## Crystals of three elements: mean nearest-neighbour distance and density

Let's look at 7 crystals of three elements. We use CP2K 2026.2 with rev-vdW-DF2 to calculate their mean nearest-neighbour distance and density, and the table sums them up. One column is not a calculated result: the mean atomic mass, which we read off the formula.

```
crystal    structure  mean atomic mass (u)  mean nearest-neighbour distance (Å)  density (g/cm³)
LiTiO2          R-3m                  21.7                               2.0705              4.0
As2SeS2           Cm                  58.6                               2.4587              4.4
Mg3Cd3As4      P-43m                  71.0                               2.7372              4.6
ZnSnN2        Pna2_1                  53.0                               2.0702              6.3
TaTlSe4        P-6m2                 116.9                               2.7441              7.9
ZrHfO4         I-42m                  55.6                               2.0595              8.3
Hf5Pt3Si8         Pm                 106.4                               2.5363             10.7
```

TaTlSe4 has the largest mean nearest-neighbour distance in the table, 2.7441 Å, and ZrHfO4 has the smallest, 2.0595 Å. Mean nearest-neighbour distance and mean atomic mass tend to move together here: a larger mean nearest-neighbour distance usually comes with a higher mean atomic mass.

Take LiTiO2 and ZrHfO4. The mean nearest-neighbour distance of LiTiO2 is larger, 2.0705 Å against 2.0595 Å, but its mean atomic mass, 21.7 u, is lower than that of ZrHfO4, 55.6 u. Compare Mg3Cd3As4 and TaTlSe4. Their mean nearest-neighbour distance is nearly equal (2.7372 Å and 2.7441 Å), while their mean atomic mass is clearly apart (71.0 u and 116.9 u).